# Calculated band gaps for crystals that contain germanium

The table lists band gaps for 13 crystals that contain germanium, calculated with HSE03 in VASP. The geometries were taken from an earlier relaxation with r2SCAN+rVV10. The mean atomic mass is not a result of the calculations. It follows directly from the formula.

| crystal | structure | mean atomic mass (u) | band gap (eV) |
|---|---|---|---|
| Zn3GeO4 | R3m | 41.60 | 1.132 |
| GeBiSb3S7 | P3m1 | 72.61 | 0.776 |
| In2Ge2S5 | P-3m1 | 59.47 | 0.774 |
| Ge2SeS | Amm2 | 64.07 | 0.705 |
| Ge2BiSbTe5 | P3m1 | 123.78 | 0.652 |
| GeSnTeSe | Pmc2_1 | 99.48 | 0.635 |
| GeBiSb3Te7 | P3m1 | 128.34 | 0.596 |
| GeBi2Se4 | R3m | 115.21 | 0.393 |
| InGeSbTe4 | R3m | 117.09 | 0.353 |
| ScGe2BiSe5 | R3m | 88.23 | 0.250 |
| ScGe2BiTe5 | R3m | 115.24 | 0.170 |
| Al2Ge2S5 | P-3m1 | 39.95 | 0.000 |
| Ga2Ge2S5 | P-3m1 | 49.45 | 0.000 |

In this table, the mean atomic mass and the band gap are not related in any clear way.

Whether all of these crystals can be made is not something these calculations tell us, and some are known only on paper.